We calculated minimum direct gaps for 13 crystals of space group I-4m2 with HSEsol, using the unnamed plane-wave code, and put the results in the table below. The structures themselves were relaxed beforehand with PBEsol. Just to be clear, the mean atomic mass comes from the formula, not from the calculations.

| crystal | minimum direct gap (eV) | mean atomic mass (u) |
|---|---|---|
| ZrTiO4 | 4.04 | 33.8 |
| LiLaNb2O7 | 3.29 | 40.3 |
| YSc2InN4 | 1.75 | 43.7 |
| Li2YInO4 | 4.57 | 35.2 |
| LaNb2InO7 | 2.20 | 50.1 |
| Zn5TeSe4 | 2.02 | 77.0 |
| Si4SnC5 | 2.02 | 29.1 |
| YSc2Ga2N5 | 2.95 | 38.8 |
| Sc2Ga2SbN5 | 1.21 | 42.1 |
| AlIn4As3P2 | 1.12 | 77.3 |
| AlGa4As3P2 | 2.01 | 59.3 |
| Zn2CdTe3 | 1.91 | 104.3 |
| Sc2AlGa2N5 | 3.41 | 32.6 |

The range of minimum direct gap runs from 1.12 eV for AlIn4As3P2 up to 4.57 eV for Li2YInO4. Minimum direct gap and mean atomic mass mostly pull in opposite directions in this table. Zn5TeSe4 and Sc2Ga2SbN5 don't follow the trend. The minimum direct gap of Zn5TeSe4 is 2.02 eV, that of Sc2Ga2SbN5 1.21 eV, yet Zn5TeSe4 has the higher mean atomic mass: 77.0 u against 42.1 u. There's a further exception with Si4SnC5 and LiLaNb2O7. The minimum direct gap of LiLaNb2O7 (3.29 eV) is larger than that of Si4SnC5 (2.02 eV), and yet the mean atomic mass of LiLaNb2O7, 40.3 u, is higher than that of Si4SnC5, 29.1 u. Of the crystals listed, 4 contain oxygen. Their minimum direct gap averages 3.53 eV, against 2.04 eV for the remaining ones.

These calculations don't show which of the crystals can be made. A few of them are known only on paper.